Calculated values of maximum zone-centre phonon frequency without LO shift and estimated Vickers hardness follow for 6 crystals of three elements. Method: MACE-MPA-0. Program: MACE 0.3.16.

```
crystal   structure  max. phonon at Γ, no LO shift (cm⁻¹)  estimated Vickers hardness (GPa)
In5SbAs4      I-4m2                                   207                               2.9
In6As5P          Pm                                   295                               3.3
In3As2P        Imm2                                   299                               3.6
AlGa4P5         I-4                                   414                               6.3
Si4SnC5        Imm2                                   814                              20.3
GeSn6C5        P31m                                   486                               6.5
```

The maximum zone-centre phonon frequency without LO shift of Si4SnC5 is the highest in the set (814 cm⁻¹). The maximum zone-centre phonon frequency without LO shift of In5SbAs4 is the lowest (207 cm⁻¹). Sorted by maximum zone-centre phonon frequency without LO shift, the crystals stand in exactly the same order as sorted by estimated Vickers hardness. There is no exception. Mean maximum zone-centre phonon frequency without LO shift: 267 cm⁻¹ for the 3 crystals that contain indium, 571 cm⁻¹ for the rest.